## Calculated Debye temperature and volume per atom of crystals of space group Immm

Here we summarize PET-OMat-S calculations in UPET 0.3.1 of the Debye temperature and volume per atom for 10 crystals of space group Immm.

```
crystal    elastic Debye temperature (K)  volume per atom (Å³)
Na5Br2Cl3                            256                 24.89
GaIn2As2P                            236                 21.61
InNi2Sb                               99                 16.32
Pt2Os                                320                 15.10
NiRu2                                479                 12.84
Hf2NbC3                              573                 12.11
Hf2TaC3                              538                 12.03
ScZr2N3                              707                 11.91
Hf2VC3                               581                 11.40
Al4InN5                              840                  9.40
```

In this table, Al4InN5 has the highest Debye temperature, at 840 K, and InNi2Sb the lowest, at 99 K. The Debye temperature and the volume per atom tend to move in opposite directions, so a higher Debye temperature usually comes with a smaller volume per atom. Compare Na5Br2Cl3 and InNi2Sb. The Debye temperature is higher for Na5Br2Cl3 (256 K against 99 K), but the volume per atom of Na5Br2Cl3 is larger (24.89 Å³ against 16.32 Å³), contrary to the trend. Along Hf2VC3 581 K, Hf2NbC3 573 K, Hf2TaC3 538 K, where one element moves down its group and the rest stays the same, the Debye temperature goes down at every step.